VASP calculations with PBE+U give the volume per atom and net spin moment per atom of the 8 crystals that contain cobalt listed here.

| crystal | structure | volume per atom (Å³) | net moment per atom (μB) |
|---|---|---|---|
| MnIn2CoO6 | P2_1/c | 11.0 | 0.600 |
| ZnCoIrO4 | P4_122 | 11.5 | 0.286 |
| Mg2CoB2O6 | Pnnm | 9.6 | 0.273 |
| Cs2Fe3CoF10 | P-1 | 17.2 | 0.062 |
| CoSeO4F | C2/c | 13.1 | 0.000 |
| KBaCoO3 | Cmce | 17.9 | 0.000 |
| K3Mn2CoF9 | P-1 | 15.4 | 0.000 |
| RbScCoF6 | Imma | 17.3 | 0.000 |

The mean net spin moment per atom is 0.015 μB for the 4 crystals that contain fluorine and 0.290 μB for all others. A larger volume per atom tends to go with a smaller net spin moment per atom. One departure: Cs2Fe3CoF10 exceeds CoSeO4F in volume per atom (17.2 Å³ against 13.1 Å³), while its net spin moment per atom of 0.062 μB is larger than the 0.000 μB of CoSeO4F.